The table lists the calculated formation energy and net spin moment per atom of 10 crystals of space group I4/mmm, obtained with PBE+D3(BJ) in VASP. The mean atomic mass is not computed but derived from the chemical formula.

| crystal | formation energy (eV/atom) | net moment per atom (μB) | mean atomic mass (u) |
|---|---|---|---|
| TiN | -1.481 | 0.09 | 30.94 |
| Sr2CdFe2Sb2O8 | -1.560 | 0.36 | 51.39 |
| Sr2CaFe2Sb2O8 | -1.873 | 0.36 | 46.57 |
| Sr2MgFe2Sb2O8 | -1.784 | 0.37 | 45.52 |
| Sr2ZnFe2Sb2O8 | -1.580 | 0.38 | 48.25 |
| Ce2TeO2 | -2.864 | 0.40 | 87.97 |
| Sr2FeBr2O2 | -2.165 | 0.51 | 60.41 |
| Sr3Fe2Cl2O5 | -2.248 | 0.64 | 43.79 |
| Sr3Fe2Br2O5 | -2.178 | 0.65 | 51.20 |
| Sr3Fe2I2O5 | -2.073 | 0.65 | 59.03 |

Crystals with a larger net spin moment per atom tend to have a lower formation energy. Compared with Ce2TeO2, Sr3Fe2I2O5 has the larger net spin moment per atom (0.65 μB against 0.40 μB), yet its formation energy is higher, at -2.073 eV/atom against -2.864 eV/atom.